Below you'll find 16 crystals of space group P-3m1 with their minimum optical phonon frequency and elastic constant C44. These are calculated values. The method was PET-OMat-S, run in UPET.

```
crystal	min. optical phonon at Γ (cm⁻¹)	C44 (GPa)
ZnPb2SeS2	-53	18
WMoN2	131	279
BaSrIn4P4	38	33
NiPd5	45	41
NbMnAs2	168	133
CoCu2Au3Sn6	34	32
TaMoC2	127	191
Ag2Au3Pd4Sn3	23	14
GeSn2S3	-89	45
Hf3Ti3Al6C10	55	154
LuScMn2O6	-38	96
Ta2Nb	85	34
FeNi5	75	79
TiAlMoC	89	119
Zr2VCN2	147	166
BaCd2P2	66	28
```

Crystals with a higher elastic constant C44 mostly have a higher minimum optical phonon frequency as well. It is a tendency, not a strict rule. Compare LuScMn2O6 with BaCd2P2. LuScMn2O6 has the higher elastic constant C44 of the two, 96 GPa against 28 GPa. Its minimum optical phonon frequency is still lower, -38 cm⁻¹ against 66 cm⁻¹. A further case is GeSn2S3 next to CoCu2Au3Sn6. The elastic constant C44 is 45 GPa for GeSn2S3 and 32 GPa for CoCu2Au3Sn6, which makes it higher for GeSn2S3. The minimum optical phonon frequency of GeSn2S3, at -89 cm⁻¹, is still lower than that of CoCu2Au3Sn6, at 34 cm⁻¹. A phonon frequency below zero in the table is really an imaginary frequency. That means the structure would not stay in this form.